Calculated mean nearest-neighbour distance, density of states near the Fermi level and work function of films that contain nickel

For 11 films that contain nickel I computed the mean nearest-neighbour distance, density of states near the Fermi level and work function with r2SCAN. The calculations were carried out in VASP, and the table summarizes the results.

```
crystal        crystal structure    film  mean nearest-neighbour distance (Å)  DOS within 0.2 eV of the Fermi level (states/eV per atom)  work function (eV)
ZrNi(010)                   Cmcm  19.7 Å                                2.631                                                       0.70               3.664
LaNiSi2(001)                Cmcm   6.1 Å                                2.521                                                       0.68               3.743
Al3Ni2Ru(100)               Cmmm   4.0 Å                                2.481                                                       0.67               4.753
NiCu5(100)                  C2/m  11.3 Å                                2.463                                                       0.43               4.497
NiSe(10-10)            NiAs type  15.8 Å                                2.458                                                       0.63               5.205
TaNi3(001)                  Pmmn   4.5 Å                                2.447                                                       0.78               4.428
AlNi(100)                   C2/m  21.4 Å                                2.430                                                       0.54               4.544
NiRuSiGe(100)               P2_1  13.9 Å                                2.356                                                       0.42               4.278
NiS(10-10)             NiAs type   8.8 Å                                2.325                                                       0.72               5.476
NiSi(010)                   Pmmn   6.6 Å                                2.294                                                       0.33               4.875
NiB(001)                    Cmcm  10.4 Å                                1.928                                                       0.27               5.272
```

Crystals with a larger work function tend to have a smaller mean nearest-neighbour distance, although the trend is not strict. The trend breaks down for Al3Ni2Ru(100) relative to NiRuSiGe(100). Its work function is larger, at 4.753 eV against 4.278 eV, but its mean nearest-neighbour distance is larger, at 2.481 Å against 2.356 Å. At 5.476 eV, the work function of NiS(10-10) is the largest in the table. The smallest work function, 3.664 eV, belongs to ZrNi(010).